# Table of minimum direct gaps for crystals of three elements

The table holds minimum direct gaps for 10 crystals of three elements. The values come from G0W0@PBE calculations run in VASP. Structures had been relaxed with r2SCAN before these calculations. The mean atomic mass column follows directly from each formula.

| crystal | minimum direct gap (eV) | mean atomic mass (u) |
|---|---|---|
| Al3InO6 (R3) | 5.969 | 29 |
| SnPbO3 (P4mm) | 3.415 | 75 |
| HfSnO4 (P-4m2) | 3.409 | 60 |
| HfSn3O8 (P-42m) | 3.003 | 55 |
| TaVO5 (Pm) | 2.846 | 45 |
| Zn2SeS (P-4m2) | 2.612 | 60 |
| Ga2AsP (R3m) | 1.823 | 61 |
| Ca3SiSe (P3m1) | 1.661 | 45 |
| TiRuO3 (Cc) | 1.404 | 39 |
| AlIn2Sb3 (Imm2) | 0.703 | 104 |

Minimum direct gap ranges from 0.703 eV for AlIn2Sb3 to 5.969 eV for Al3InO6. Sorting by minimum direct gap gives no recognisable order in mean atomic mass. Mean minimum direct gap: 3.341 eV for the 6 crystals that contain oxygen, 1.700 eV for the rest.